Results on density of states near the Fermi level, Drude plasma energy and product of resistivity and mean free path for crystals of the CsCl type

For 6 crystals of the CsCl type, the density of states near the Fermi level, Drude plasma energy and product of resistivity and mean free path have been calculated with LDA (VWN), using FLEUR. The results are collected in the table below. The structures used here were relaxed beforehand with PBEsol.

| crystal | DOS within 0.2 eV of the Fermi level (states/eV per atom) | Drude plasma energy (eV) | resistivity × mean free path (×10⁻¹⁶ Ω m²) |
|---|---|---|---|
| HfRu | 0.240 | 4.49 | 20.615 |
| ScAg | 0.860 | 4.91 | 10.486 |
| ZrRu | 0.317 | 4.95 | 15.900 |
| YCu | 0.586 | 5.22 | 11.160 |
| AlNi | 0.407 | 7.26 | 7.299 |
| MgAg | 0.279 | 8.53 | 9.085 |

- A higher Drude plasma energy is, for the most part, accompanied by a smaller product of resistivity and mean free path.
- ZrRu and ScAg form an exception: the higher Drude plasma energy belongs to ZrRu (4.95 eV, compared with 4.91 eV), whereas its product of resistivity and mean free path (15.900 ×10⁻¹⁶ Ω m²) is larger than that of ScAg (10.486 ×10⁻¹⁶ Ω m²).
- ScAg and ZrRu show that a similar Drude plasma energy need not imply a similar product of resistivity and mean free path: their Drude plasma energies are 4.91 eV and 4.95 eV, their products of resistivity and mean free path 10.486 ×10⁻¹⁶ Ω m² and 15.900 ×10⁻¹⁶ Ω m².